This table lists 9 crystals that contain cobalt together with their bulk modulus, density of states near the Fermi level and minimum optical phonon frequency, each computed with PBE as implemented in the unnamed code.

```
crystal        structure  bulk modulus (GPa)  DOS within 0.2 eV of the Fermi level (states/eV per atom)  min. optical phonon at Γ (cm⁻¹)
Co2Si       antifluorite                 186                                                        1.4                              236
MnFe6Co           P4/mmm                 194                                                        0.8                              175
TaCo2Ir           P4/mmm                 271                                                        0.8                              123
HfCoNiSi2          I-4m2                 177                                                        0.6                              134
Li2MnCoP2          P-4m2                  78                                                        0.5                              232
Al2In2CoAu          R-3m                  73                                                        0.5                               70
TiAlCo2           P4/mmm                 173                                                        0.5                              183
Al4CoAg             R-3m                  94                                                        0.5                               91
Al6Co               C2/m                  89                                                        0.4                               21
```

Across the table, the bulk modulus spans from 73 GPa in Al2In2CoAu up to 271 GPa in TaCo2Ir. On the whole, the data show a positive tendency, with a higher density of states near the Fermi level mostly found alongside a higher bulk modulus. Comparing Al6Co with Al2In2CoAu illustrates a departure from the trend. With a bulk modulus of 89 GPa against 73 GPa, Al6Co might be expected to follow the pattern, yet its density of states near the Fermi level of 0.4 states/eV per atom is lower than the 0.5 states/eV per atom found for Al2In2CoAu.